The table below gives the band gaps of 6 crystals that contain potassium, calculated with HSE06 in the unnamed code. The structures used here had already been relaxed with another method, r2SCAN. The mean atomic mass follows from the formula of each crystal and was not calculated.

<table>
<tr><th>crystal</th><th>structure</th><th>band gap (eV)</th><th>mean atomic mass (u)</th></tr>
<tr><td>KHf2FeO6</td><td>Amm2</td><td>2.8</td><td>54.8</td></tr>
<tr><td>KLaTi2O6</td><td>P4/mmm</td><td>3.3</td><td>37.0</td></tr>
<tr><td>KNbO3</td><td>R3m</td><td>3.7</td><td>36.0</td></tr>
<tr><td>KSn2Cl5</td><td>I4/mcm</td><td>3.8</td><td>56.7</td></tr>
<tr><td>K2ScBO4</td><td>F-43m</td><td>4.4</td><td>24.7</td></tr>
<tr><td>KLaHf2O6</td><td>P4/mmm</td><td>5.0</td><td>63.1</td></tr>
</table>

Sorting the table by mean atomic mass does not put the band gap in any recognisable order.